The electron affinity and band gap in this table were calculated for 8 films that contain tellurium with PBEsol+D3. The calculations were run in GPAW. Before these calculations, the structures were relaxed with r2SCAN.

```
crystal            crystal structure    film  electron affinity (eV)  band gap (eV)
Cs2TeCl6(111)                  Fm-3m  18.1 Å                     3.4          2.666
MgTe(10-10)                 wurtzite   7.9 Å                     3.4          2.502
ZnHgTeSe(11-20)                  R3m   4.3 Å                     3.5          1.930
MgCd2Te2Se(11-20)               P3m1   8.9 Å                     3.8          1.723
BeCd4Te3Se2(010)                  Cm   8.7 Å                     3.9          1.616
Mg5Te3Se2(100)                  C2/m   9.2 Å                     3.7          1.563
ZnHgTeS(11-20)                  P3m1   8.6 Å                     4.4          1.209
HgZnTe2(11-20)                   R3m  11.1 Å                     4.2          0.893
```

In general, the electron affinity tends to be smaller where the band gap is larger, though not in every case. For MgCd2Te2Se(11-20) (band gap 1.723 eV, electron affinity 3.8 eV) and Mg5Te3Se2(100) (band gap 1.563 eV, electron affinity 3.7 eV), the tendency fails: the larger band gap belongs to MgCd2Te2Se(11-20), yet its electron affinity is larger. Cs2TeCl6(111) shows the largest band gap in the table (2.666 eV), while the smallest belongs to HgZnTe2(11-20) (0.893 eV). Among the 3 crystals that contain zinc, the band gap averages 1.344 eV, while the others average 2.014 eV.